This table gives calculated values of the gap between filled and empty levels and maximum atomic spin moment for 9 point defects in crystals that contain silicon. The calculations were carried out with HSE06@PBE in GPAW 26.7.0. Structural relaxation was done separately, with PBEsol, before the properties were calculated.

| crystal | crystal structure | defect | gap between filled and empty levels (eV) | max. spin moment of an atom (μB) |
|---|---|---|---|---|
| Ge2SiN4 | Cc | N interstitial, cell of 29 atoms | 1.501 | 0.176 |
| Zr3Si3N8 | R3 | N vacancy (next to 2 Si), cell of 27 atoms | 0.870 | 0.101 |
| HfSi2SnO8 | I-4m2 | Sb-doped, cell of 36 atoms | 1.272 | 0.193 |
| Si2CO6 | C2 | 25% Sb | 1.537 | 0.205 |
| Si4SeN4O | Cm | N interstitial, cell of 31 atoms | 2.513 | 0.275 |
| Si2SnO6 | C2 | Sn vacancy, cell of 35 atoms | 2.697 | 0.482 |
| Si2GeN4 | Pm | S-doped, cell of 28 atoms | 1.351 | 0.070 |
| SiSeS | P1 | 25% P | 1.306 | 0.259 |
| Si3GeO8 | P-4 | N-doped, cell of 24 atoms | 2.906 | 0.287 |

The maximum atomic spin moment ranges from 0.070 μB for S-doped Si2GeN4 to 0.482 μB for the Sn vacancy in Si2SnO6. As a rule, though not without exceptions, the crystals whose gap between filled and empty levels is larger are also those whose maximum atomic spin moment is larger. Not every pair follows this rule. With 1.501 eV against 1.306 eV, the N interstitial in Ge2SiN4 has a larger gap between filled and empty levels than SiSeS with 25% P, but its maximum atomic spin moment is smaller: 0.176 μB compared with 0.259 μB. If the table is divided into the 5 crystals that contain oxygen and the others, the mean maximum atomic spin moment of the two groups is 0.288 μB and 0.151 μB respectively.